This table holds 7 zirconium interstitials. The density of states near the Fermi level and defect formation energy shown for each were calculated with r2SCAN in VASP 6.6.1.

| crystal | crystal structure | defect | DOS within 0.4 eV of the Fermi level (states/eV per atom) | defect formation energy (eV) |
|---|---|---|---|---|
| ZrC | rock salt | Zr interstitial, cell of 55 atoms | 0.2 | 9.504 |
| Zr3N2 | R-3c | Zr interstitial, cell of 31 atoms | 0.5 | 7.225 |
| ZrSi2 | Cmcm | Zr interstitial, cell of 31 atoms | 0.4 | 6.267 |
| Zr2PtIr3Si4 | P-4m2 | Zr interstitial, cell of 31 atoms | 0.4 | 4.649 |
| Zr2InC | P6_3/mmc | Zr interstitial, cell of 33 atoms | 0.4 | 3.852 |
| Zr2Fe | I4/mcm | Zr interstitial, cell of 25 atoms | 1.0 | 3.602 |
| Zr4O | R-3 | Zr interstitial, cell of 31 atoms | 0.7 | 3.108 |

The highest density of states near the Fermi level in the table belongs to the Zr interstitial in Zr2Fe (1.0 states/eV per atom), the lowest to the Zr interstitial in ZrC (0.2 states/eV per atom). As a rule, where the density of states near the Fermi level is higher, the defect formation energy is lower. There are exceptions, such as the Zr interstitial in Zr3N2 and the Zr interstitial in Zr2PtIr3Si4: the Zr interstitial in Zr3N2 has the higher density of states near the Fermi level (0.5 states/eV per atom against 0.4 states/eV per atom), yet its defect formation energy is higher (7.225 eV against 4.649 eV). The defects are neutral, and their energies are given for atoms exchanged with the pure elements.